# Computed minimum direct gap, formation energy, density and volume per atom of crystals that contain indium

For 9 crystals that contain indium, I calculated the minimum direct gap, formation energy, density and volume per atom with PBE in CP2K, and the results are in the table below.

```
crystal	minimum direct gap (eV)	formation energy (eV/atom)	density (g/cm³)	volume per atom (Å³)
Al3Ga2InP6 (P31m)	1.6	-0.51	3.3	21.77
NaSrIn3P4 (P-43m)	0.2	-0.29	3.8	28.46
AlIn2P3 (P3m1)	1.0	-0.37	3.9	24.62
AlGaIn2P4 (P3m1)	0.6	-0.38	3.9	23.77
Sc4InN5 (I4/mmm)	0.2	-1.50	5.1	11.87
ScInO3 (R3)	2.9	-2.44	5.1	13.40
ScAlGaInO6 (R3)	2.8	-2.40	5.3	10.97
YAl2InO6 (R32)	2.2	-2.70	5.7	10.35
TaInO4 (Cmmm)	2.4	-2.32	7.8	12.72
```

NaSrIn3P4 has the highest formation energy in the table, at -0.29 eV/atom, and YAl2InO6 the lowest, at -2.70 eV/atom. Where the volume per atom is larger, the formation energy tends to be higher too. Against this, ScInO3 has a larger volume per atom than Sc4InN5 (13.40 Å³ against 11.87 Å³), while its formation energy is lower: -2.44 eV/atom against -1.50 eV/atom.

Compared with measurements, volumes from PBE are usually slightly too large, and the densities correspondingly slightly too small.